### Comparing outward shift of the neighbours, maximum shift of a host atom, maximum gap near the Fermi level and defect formation energy across point defects in crystals that contain selenium

The table lists the outward shift of the neighbours, maximum shift of a host atom, maximum gap near the Fermi level and defect formation energy of 14 point defects in crystals that contain selenium. We calculate all values with r2SCAN in VASP.

| crystal | crystal structure | defect | mean outward shift of neighbours (Å) | max. shift of a host atom (Å) | max. gap near the Fermi level (eV) | defect formation energy (eV) |
|---|---|---|---|---|---|---|
| CuBiSeO | P4/nmm | Bi vacancy, cell of 31 atoms | 0.19 | 0.195 | 0.7 | 1.1 |
| SnPb2Se3 | P-3m1 | Pb vacancy, cell of 23 atoms | 0.17 | 0.262 | 0.3 | 1.4 |
| GeSnSeS | R3m | Ge vacancy, cell of 27 atoms | 0.10 | 0.145 | 0.4 | 0.3 |
| RuSe2 | Pa-3 | Ru vacancy, cell of 23 atoms | 0.05 | 0.049 | 0.3 | 1.3 |
| MgZnSe2 | R-3m | Mg-on-Zn antisite, cell of 28 atoms | 0.04 | 0.038 | 1.1 | -1.9 |
| Mg2Pb2Se3S | Cm | Se-on-S antisite (next to 2 Mg and 4 Pb), cell of 32 atoms | 0.04 | 0.111 | 1.1 | 0.1 |
| Cd4Hg2Se3S3 | P3m1 | Hg-on-Cd antisite (site 2 of 4), cell of 36 atoms | 0.02 | 0.025 | 0.3 | 1.1 |
| Na3BiSe4 | I-43m | Se-on-Bi antisite, cell of 32 atoms | -0.16 | 0.156 | 1.0 | 1.3 |
| Zn2Cd2SeS3 | Pm | S vacancy (site 3 of 3), cell of 31 atoms | -0.28 | 0.659 | 2.2 | 2.4 |
| Zn3SeS2 | P3m1 | Se vacancy (site 1 of 2), cell of 35 atoms | -0.32 | 0.532 | 1.9 | 3.6 |
| Cd2SeS | P3m1 | S vacancy (site 3 of 3), cell of 35 atoms | -0.37 | 0.829 | 1.3 | 3.1 |
| MgCd4Te2Se3 | Cm | Te vacancy (next to 4 Cd), cell of 29 atoms | -0.42 | 0.804 | 1.6 | 2.7 |
| ZnCd2SeS2 | I-4m2 | Se vacancy, cell of 29 atoms | -0.50 | 0.510 | 1.5 | 2.7 |
| Zn3Cd3Te5Se | P3m1 | Te vacancy (site 4 of 5), cell of 35 atoms | -0.65 | 0.712 | 0.8 | 2.6 |

Of all the crystals here, the Bi vacancy in CuBiSeO shows the largest outward shift of the neighbours, at 0.19 Å, while the Te vacancy in Zn3Cd3Te5Se shows the smallest outward shift of the neighbours, at -0.65 Å. The defect formation energy and the outward shift of the neighbours mostly move in opposite directions: a higher defect formation energy usually comes with a smaller outward shift of the neighbours. The trend breaks for the Se vacancy in Zn3SeS2 and the Te vacancy in Zn3Cd3Te5Se. Although the defect formation energy of the Se vacancy in Zn3SeS2 is higher (3.6 eV, compared with 2.6 eV for the Te vacancy in Zn3Cd3Te5Se), the outward shift of the neighbours of the Se vacancy in Zn3SeS2 is larger (-0.32 Å, compared with -0.65 Å). We find a further exception in the Bi vacancy in CuBiSeO and the Mg-on-Zn antisite in MgZnSe2. Although the Bi vacancy in CuBiSeO has the higher defect formation energy (1.1 eV for the Bi vacancy in CuBiSeO, -1.9 eV for the Mg-on-Zn antisite in MgZnSe2), its outward shift of the neighbours of 0.19 Å is larger than the 0.04 Å of the Mg-on-Zn antisite in MgZnSe2. For the outward shift of the neighbours, we find a mean of -0.37 Å among the 6 crystals that contain cadmium and a mean of 0.01 Å among the others. The defect energies assume neutral defects and atoms exchanged with the pure elements.